Calculated with PBE in VASP, the density, Poisson's ratio, bulk modulus and longitudinal speed of sound of 6 crystals that contain zirconium are collected in the table below.

| crystal | structure | density (g/cm³) | Poisson's ratio | bulk modulus (GPa) | longitudinal speed of sound (km/s) |
|---|---|---|---|---|---|
| ZrBe5 | P6/mmm | 3.629 | 0.166 | 127 | 8.666 |
| ZrSi3O8 | P2/m | 4.546 | 0.244 | 248 | 9.977 |
| ZrVSi2 | Pmmm | 5.283 | 0.327 | 132 | 6.168 |
| Sr3Zr2SnO9 | P4/mmm | 5.464 | 0.252 | 149 | 6.998 |
| Ba2ZrNbO6 | Fm-3m | 6.341 | 0.270 | 159 | 6.582 |
| LiZr2InNi | Cmmm | 6.500 | 0.290 | 76 | 4.401 |

As a general tendency, a higher longitudinal speed of sound goes with a lower density in this table. Against the tendency, ZrSi3O8 shows a higher longitudinal speed of sound than ZrBe5 (9.977 km/s vs. 8.666 km/s), while its density is higher (4.546 g/cm³ vs. 3.629 g/cm³). Of all entries, LiZr2InNi has the highest density at 6.500 g/cm³, while ZrBe5 has the lowest at 3.629 g/cm³.